# Isotopically pure lattice thermal conductivity at 300 K, elastic constant C11 and Debye temperature for a set of crystals of space group I-42m

The table below gives the isotopically pure lattice thermal conductivity at 300 K, elastic constant C11 and Debye temperature of 10 crystals of space group I-42m, calculated with PBEsol in VASP.

```
crystal     lattice thermal conductivity at 300 K, single isotopes (W/(m K))  C11 (GPa)  elastic Debye temperature (K)
GaAl3N4                                                               100.45      283.6                         806.11
Si7C                                                                   77.04      186.4                         693.54
Si7Ge                                                                  52.96      152.1                         567.38
Al3InP4                                                                24.91      119.6                         440.19
Al4As3P                                                                43.76      112.6                         409.15
AlGa2InAs4                                                             18.20       98.9                         311.79
Al3GaSb4                                                               32.11       80.5                         273.41
ZnCu2GeTe4                                                             10.14       76.4                         221.07
Cu2HgGeTe4                                                              3.13       72.3                         194.59
InAgHg2Te4                                                              1.60       54.4                         148.12
```

Every crystal holds the same place in the ranking by elastic constant C11 as in the ranking by Debye temperature. Taking separately the 3 crystals that contain tellurium, I find a mean Debye temperature of 187.93 K, compared with 500.22 K for the other crystals. The highest Debye temperature belongs to GaAl3N4 (806.11 K), and the lowest Debye temperature to InAgHg2Te4 (148.12 K). Whether each of these crystals can be made is not something these calculations reveal, and a number of them exist only on paper.